Crystals of four elements compared by volume per atom and maximum atomic spin moment

Here we collect calculated volume per atom and maximum atomic spin moment for 7 crystals of four elements. The calculations used PBEsol and were run in VASP.

| crystal | volume per atom (Å³) | max. spin moment of an atom (μB) |
|---|---|---|
| GdAgSeS (I4_1md) | 22.711 | 6.75 |
| BaHfCoO4 (I4mm) | 12.928 | 1.26 |
| Hf2VRuO8 (Cmm2) | 11.156 | 0.72 |
| FeCo2Ni4Pt (P-4m2) | 11.133 | 2.67 |
| Mn2FeNi12Pt (Pmmm) | 11.001 | 3.20 |
| Nd2AlFeO6 (Fm-3m) | 10.344 | 2.94 |
| MnCo2NiB4 (Pm) | 7.688 | 0.94 |

We see no clear trend connecting the volume per atom to the maximum atomic spin moment here. The maximum atomic spin moment ranges from 0.72 μB for Hf2VRuO8 to 6.75 μB for GdAgSeS.